In this section I turn to 6 crystals that contain chlorine. Their density and volume per atom, as listed below, come from calculations with PW91 that I carried out in ABINIT. The column of mean atomic masses stands apart from the others: its values follow from the composition alone.

```
crystal   structure  density (g/cm³)  volume per atom (Å³)  mean atomic mass (u)
LiCl      rock salt              2.1                17.145                    21
Mg2AsCl         R3m              2.4                27.326                    40
Li3AgCl4      Pm-3m              2.9                19.155                    34
KCuCl2       P4/mmm              2.9                24.454                    43
NaCuCl2      P4/mmm              3.3                19.521                    39
CuAgCl2      P4/mmm              5.1                19.714                    61
```

By and large, volume per atom and mean atomic mass move in the same direction in this table. I note an exception in Mg2AsCl and CuAgCl2. Although Mg2AsCl has a larger volume per atom (27.326 Å³) than CuAgCl2 (19.714 Å³), its mean atomic mass of 40 u is lower than the 61 u found for CuAgCl2.